Each row of the table is one of 10 point defects in crystals that contain gold. The columns hold change in volume per atom and distance to the site's neighbours, and these were computed in UPET with PET-OMat-S.

```
crystal,crystal structure,defect,change in volume (%),mean distance to neighbours (Å)
AuSn,NiAs type,"Al-doped, cell of 32 atoms",-1.4,2.74
Zr2Au,I4/mmm,"Cu-doped, cell of 27 atoms",-0.8,3.06
CuAu4,R-3m,"Pt-doped, cell of 35 atoms",-0.5,2.91
CuAuSn2,P3m1,16.7% In,-0.5,2.79
Ta3Au,Pm-3n,"Pt-doped, cell of 32 atoms",-0.4,2.90
Na5AuSO2,P4/mmm,"Ag-doped, cell of 36 atoms",0.0,2.03
Au,Cmcm,"6.25% Ag, +0.8% biaxial strain in the (11-20) plane",0.1,2.94
In3Au4Sn,Pmm2,6.25% Ag,0.1,2.99
AlGaAu,I-4m2,"12.5% Ag, +4.5% biaxial strain in the (001) plane",0.2,2.68
AuPd,R-3m,"Hg-doped, cell of 32 atoms",0.6,2.88
```

The change in volume per atom does not follow the distance to the site's neighbours in any obvious way. Neither one rises or falls with the other across the table. Compare Pt-doped CuAu4 with Hg-doped AuPd. With a distance to the site's neighbours of 2.91 Å and 2.88 Å, the two are close. With a change in volume per atom of -0.5 % and 0.6 %, they are not.